**Calculated change in volume per atom and substitution energy of point defects in crystals that contain tellurium**

The table below lists the change in volume per atom and substitution energy of 15 point defects in crystals that contain tellurium. I calculated all values with PBEsol in the unnamed plane-wave code.

| crystal | crystal structure | defect | change in volume (%) | substitution energy (eV) |
|---|---|---|---|---|
| In2SnTe | I-42d | Zn-doped, cell of 32 atoms | -1.68 | 0.4 |
| Sn2TeS3 | R-3m | As-doped, cell of 24 atoms | 0.90 | 1.4 |
| PdTe | NiAs type | I-doped, cell of 32 atoms | 0.60 | 0.4 |
| SrGa2Te2Se2 | Cccm | I-doped, cell of 28 atoms | 1.35 | 0.7 |
| Pb6Te2Se3S | P3m1 | Sb-doped, cell of 36 atoms | -0.47 | 1.2 |
| Pt3Te4 | R-3m | S-doped, cell of 28 atoms | -1.15 | 0.3 |
| Cd3TeSe2 | P3m1 | As-doped, cell of 54 atoms | -0.19 | 1.8 |
| Pb5TeSeS3 | R3m | Al-doped, cell of 40 atoms | -1.42 | 0.0 |
| MgHgTe2 | I-42d | As-doped, cell of 40 atoms | -1.18 | 1.4 |
| GaIn3GeTe5 | Imm2 | Bi-doped, cell of 30 atoms | 0.09 | 0.6 |
| Sn3Te2Se | P-3m1 | As-doped, cell of 24 atoms | -1.01 | 0.8 |
| Mg4TeS3 | Pm | Bi-doped, cell of 32 atoms | 0.24 | 2.3 |
| Cd7HgTe2Se6 | Amm2 | Cl-doped, cell of 32 atoms | 1.24 | 0.2 |
| ZnTe | zinc blende | Sc-doped, cell of 32 atoms | 2.14 | -0.1 |
| CdCu2SnTe2Se2 | Fmm2 | I-doped, cell of 32 atoms | 1.09 | 0.1 |

Sorting the table by substitution energy does not bring the change in volume per atom values into any recognizable order. The largest change in volume per atom in the table belongs to Sc-doped ZnTe (2.14 %), the smallest to Zn-doped In2SnTe (-1.68 %). All defects here are neutral. Their energies refer to atoms exchanged with the pure elements.